## Calculated distance to the site's neighbours and change in volume per atom of point defects in crystals that contain molybdenum

The table below collects the calculated distance to the site's neighbours and change in volume per atom of 9 point defects in crystals that contain molybdenum, obtained with MACE-MPA-0+D3(BJ) in MACE 0.3.16.

| crystal | crystal structure | defect | mean distance to neighbours (Å) | change in volume (%) |
|---|---|---|---|---|
| WMoSe2S2 | P3m1 | N-doped, cell of 24 atoms | 2.00 | −1.611 |
| Mo2Se3S | P3m1 | 25% In, −0.75% biaxial strain in the (0001) plane | 2.82 | 0.716 |
| W3MoSe6S2 | P3m1 | 16.7% As | 2.57 | −0.703 |
| W3MoS8 | P-6m2 | 16.7% Ta | 2.44 | 0.712 |
| WMoSe3S | P3m1 | Bi-doped, cell of 24 atoms | 2.73 | 3.691 |
| Rb2MoO4 | C2/m | N-doped, cell of 28 atoms | 1.77 | 0.207 |
| Mo2TeSe3 | P3m1 | S-doped, cell of 24 atoms | 2.42 | −0.620 |
| MoSeS | R3m | 14.3% Cl | 2.52 | 0.715 |
| MoSe2 | P6_3/mmc | 12.5% In | 2.70 | 1.489 |

In general, a larger change in volume per atom goes together with a larger distance to the site's neighbours, though not in every case. For W3MoS8 with 16.7% Ta, the change in volume per atom of 0.712 % exceeds the −0.703 % of W3MoSe6S2 with 16.7% As, yet its distance to the site's neighbours is smaller, 2.44 Å against 2.57 Å, contrary to the trend. With 3.691 %, Bi-doped WMoSe3S has the largest change in volume per atom in the table, and N-doped WMoSe2S2 has the smallest, at −1.611 %.